**Calculated formation energy and net spin moment per atom for crystals of space group Cm that contain cobalt**

Listed are 10 crystals of space group Cm that contain cobalt with their formation energy and net spin moment per atom, as calculated in VASP with PBEsol.

```
crystal        formation energy (eV/atom)  net moment per atom (μB)
MgCd2CoO4                         -1.2940                     0.000
CdCoTeSe                          -0.1027                     0.000
TaAl2Co3                          -0.2486                     0.074
Zr2TaCo3                          -0.1633                     0.154
TaCo3Cu2                           0.0840                     0.379
Co2WSnO7                          -1.3711                     0.545
Co2WSiO7                          -1.7370                     0.545
Co2WGeO7                          -1.4311                     0.545
Fe6CoNi2Pd2Pt                     -0.0321                     1.663
Fe3Co2Ni2                          0.0422                     1.766
```

The net spin moment per atom and the formation energy did not follow each other in any clear way here. A mean formation energy of -1.4583 eV/atom was found for the 4 crystals that contain oxygen, and of -0.0701 eV/atom for the others. The series Co2WSiO7 -1.7370 eV/atom, Co2WGeO7 -1.4311 eV/atom, Co2WSnO7 -1.3711 eV/atom replaced one element by the next in its group, and each step raised the formation energy. The highest formation energy was found for TaCo3Cu2, at 0.0840 eV/atom. The lowest formation energy was that of Co2WSiO7, at -1.7370 eV/atom.